# Exercise: band gaps for a set of crystals that contain oxygen

The values in the table were not taken from experiment but calculated with SCAN in VASP: they gave the band gaps of 11 crystals that contain oxygen. All crystal structures had been relaxed beforehand with PBEsol. Unlike the other columns, the mean atomic mass was not calculated but taken from the chemical formula.

```
crystal     structure  mean atomic mass (u)  band gap (eV)
TiGeO4         P6_3mc                  30.7            4.9
TiGeO4           P6_3                  30.7            4.8
Ba3SiO5        I4/mcm                  57.8            3.9
TiNbNO3          P2_1                  33.8            2.4
TiGeO4           Cmmm                  30.7            1.7
Zn2CdO3            Cm                  48.5            0.5
Sr3Nb2SnO9     P4/mmm                  47.4            0.0
Hf2NbO6         P-3m1                  60.7            0.0
Mg2Sn3O5        I-4m2                  48.5            0.0
Ba2CaPbO       P4/mmm                 107.6            0.0
ZnCoTeO          P3m1                  67.0            0.0
```

As a rule, though not without exceptions, the crystals with the higher mean atomic mass were those with the smaller band gap. One exception was Ba3SiO5. Its mean atomic mass of 57.8 u was higher than the 47.4 u of Sr3Nb2SnO9, but its band gap of 3.9 eV was larger than the 0.0 eV of Sr3Nb2SnO9. For the 3 entries that contain germanium, the mean band gap came to 3.8 eV, whereas the other entries gave 0.8 eV.